## Mean nearest-neighbour distance and surface energy across a set of films with (10-10) faces

The table lists the mean nearest-neighbour distance and surface energy of 21 films with (10-10) faces, all calculated with PET-OMAD-S in UPET.

| crystal | crystal structure | film | mean nearest-neighbour distance (Å) | surface energy (J/m²) |
|---|---|---|---|---|
| BN(10-10) | wurtzite | 8.8 Å | 1.496 | 2.3 |
| TiAlC2(10-10) | R-3m | 4.4 Å | 1.870 | 2.5 |
| MoSiC2(10-10) | P6_3mc | 10.7 Å | 1.886 | 1.7 |
| AlInO3(10-10) | P6_3/mmc | 11.3 Å | 1.914 | 1.1 |
| MgO(10-10) | wurtzite | 14.3 Å | 1.945 | 1.4 |
| VMoN2(10-10) | P-3m1 | 7.2 Å | 2.010 | 2.1 |
| TaN(10-10) | P-62m | 7.5 Å | 2.071 | 2.5 |
| TaNb2C3(10-10) | P-3m1 | 8.2 Å | 2.092 | 3.5 |
| Hf2TiN3(10-10) | P-3m1 | 10.9 Å | 2.099 | 2.9 |
| YSc2N3(10-10) | P-3m1 | 11.3 Å | 2.128 | 3.0 |
| Zr2HfN3(10-10) | P-3m1 | 11.1 Å | 2.165 | 2.8 |
| YF3(10-10) | P-3m1 | 10.2 Å | 2.223 | 0.4 |
| GaP(10-10) | wurtzite | 13.5 Å | 2.322 | 0.8 |
| NiAs(10-10) | NiAs type | 12.7 Å | 2.378 | 0.9 |
| ZnSe(10-10) | wurtzite | 13.8 Å | 2.401 | 0.4 |
| GaSb(10-10) | wurtzite | 3.8 Å | 2.609 | 0.4 |
| CuAuSn2(10-10) | P-3m1 | 7.3 Å | 2.610 | 0.7 |
| AlSb(10-10) | wurtzite | 15.0 Å | 2.640 | 0.5 |
| Al(10-10) | P6_3/mmc | 12.4 Å | 2.817 | 1.0 |
| Sn3Te2Se(10-10) | P-3m1 | 7.6 Å | 2.879 | 0.4 |
| Na3Bi(10-10) | P6_3/mmc | 9.4 Å | 3.024 | 0.6 |

The 6 crystals that contain nitrogen have a mean surface energy of 2.6 J/m², the others one of 1.1 J/m². Taken over the whole table, a lower surface energy is mostly found together with a larger mean nearest-neighbour distance. The tendency does not hold for YSc2N3(10-10) and MoSiC2(10-10). Of the two, YSc2N3(10-10) has the larger mean nearest-neighbour distance (2.128 Å against 1.886 Å), while its surface energy is higher: 3.0 J/m² against 1.7 J/m².